The values of band gaps shown here for 7 crystals of 5 elements were obtained from calculations with PBE+D3, run in CP2K. Before these calculations, all structures were relaxed with PBE+D3(BJ). The mean atomic mass depends only on the formula of a crystal and is therefore not part of the calculated results.

| crystal | band gap (eV) | mean atomic mass (u) |
|---|---|---|
| AlGa3B4P4N4 (P-6m2) | 0.25 | 28.71 |
| AlGa3B4As4N4 (P-6m2) | 0.00 | 39.69 |
| AlGa3B4Sb4N4 (P-6m2) | 0.00 | 51.40 |
| AlGaIn4Se3S3 (Cm) | 1.33 | 74.09 |
| BiSb3TeSe4S (Cm) | 0.23 | 104.98 |
| BiSb3Te3Se2S (Cm) | 0.00 | 114.71 |
| Bi2Sb2Te2Se3S (Pm) | 0.51 | 118.57 |

The mean band gap is 0.52 eV for the 4 crystals that contain sulfur and 0.08 eV for all other entries. Knowing the mean atomic mass of a crystal in this set says little about its band gap.